# Calculated volume per atom and formation energy for crystals of space group C2

The table lists the volume per atom and formation energy of 9 crystals of space group C2, calculated with SevenNet-0 in SevenNet. The mean atomic mass was not a result of the calculations but followed from the chemical formula.

```
crystal        volume per atom (Å³)  formation energy (eV/atom)  mean atomic mass (u)
ZrHfO4                         30.3                     −3.1812                 55.62
ZrTiN2                         11.0                     −1.7074                 41.78
HfSi2O6                        16.7                     −3.0109                 36.74
HfTaN2                         11.3                     −1.4008                 96.86
ZrSiO4                         24.0                     −2.9977                 30.55
KLiTa2O6                       14.2                     −2.6622                 50.39
Si3GeO8                        15.4                     −2.5426                 23.74
Al8Cu3Ir                       15.1                     −0.3480                 49.89
Ca2SiGeSn2O10                  13.0                     −2.3325                 36.14
```

Of the crystals listed, ZrHfO4 had the largest volume per atom (30.3 Å³) and ZrTiN2 the smallest (11.0 Å³). In general, a larger volume per atom went together with a lower formation energy, although not in every case. Against this tendency, the volume per atom of Al8Cu3Ir (15.1 Å³) exceeded that of ZrTiN2 (11.0 Å³), while the formation energy of Al8Cu3Ir, at −0.3480 eV/atom, was higher than that of ZrTiN2, at −1.7074 eV/atom. For the 3 crystals that contain zirconium, the mean volume per atom came to 21.8 Å³. For the remaining crystals it came to 14.3 Å³.